## Crystals that contain titanium compared by band gaps

We calculated the band gaps of 7 crystals that contain titanium with HSE06. The calculations used VASP 6.6.1. The table gives the results. We used structures relaxed with PBEsol. Mean atomic masses are taken from the formula alone.

| crystal | mean atomic mass (u) | band gap (eV) |
|---|---|---|
| Ba2TiPbO6 (P4mm) | 63 | 2.5 |
| TiO2 (P6_3/mmc) | 27 | 4.9 |
| SrTiO3 (P6_3/mmc) | 37 | 3.3 |
| TiTe (NiAs type) | 88 | 0.0 |
| NaTi2BiO6 (P4/mmm) | 42 | 3.4 |
| ZrTi2Pb3O9 (Pm) | 64 | 3.3 |
| Zr2HfTiO8 (P-1) | 45 | 4.1 |

The band gap ranges from 0.0 eV for TiTe to 4.9 eV for TiO2. A trend links the two properties. When the mean atomic mass is higher, the band gap is usually smaller. Zr2HfTiO8 and SrTiO3 go against this trend. The mean atomic mass of Zr2HfTiO8 is higher (45 u against 37 u). Yet its band gap is larger: 4.1 eV against 3.3 eV.